## Crystals of three elements: calculated volume per atom and Young's modulus

Calculated values of the volume per atom and Young's modulus are reported for 7 crystals of three elements. UPET 0.3.1 was used throughout, with PET-MAD-S 1.6+D3(BJ) as the method.

```
crystal,structure,volume per atom (Å³),Young's modulus (GPa)
Na8SeS3,Pm-3m,23.0,46.4
ZnHgS2,P-4m2,22.3,53.7
W2TeSe3,Imm2,22.0,68.7
Ga7InSb8,P3m1,29.2,72.4
LiAsH6,R-3,8.8,27.9
InSbI6,R3,39.8,21.4
ZrSeS,P2/m,24.2,56.9
```

Of all entries, InSbI6 shows the largest volume per atom (39.8 Å³) and LiAsH6 the smallest (8.8 Å³). The volume per atom does not vary in any systematic way with the Young's modulus for these crystals.